### Computed formation energy and mean nearest-neighbour distance for crystals of space group P3m1

Below are the calculated formation energy and mean nearest-neighbour distance of 7 crystals of space group P3m1. All values come from LDA calculations in the unnamed code.

\begin{tabular}{lrr}
\hline
crystal & formation energy (eV/atom) & mean nearest-neighbour distance (Å) \\
\hline
Al4Co3Ni4 & -0.3790 & 2.34 \\
Zr3Nb3C4 & -0.5672 & 2.19 \\
ZnCdSe2 & -0.5766 & 2.46 \\
Hf3Nb3C4 & -0.5821 & 2.18 \\
Ti3Nb3C4 & -0.5961 & 2.11 \\
Nb4CN3 & -1.1593 & 2.17 \\
Zn5CdS2O4 & -1.2168 & 2.02 \\
\hline
\end{tabular}

Crystals with a larger mean nearest-neighbour distance mostly have a higher formation energy as well. The tendency fails for ZnCdSe2 and Al4Co3Ni4. Although ZnCdSe2 has the larger mean nearest-neighbour distance, 2.46 Å against 2.34 Å, its formation energy of −0.5766 eV/atom is lower than the −0.3790 eV/atom of Al4Co3Ni4.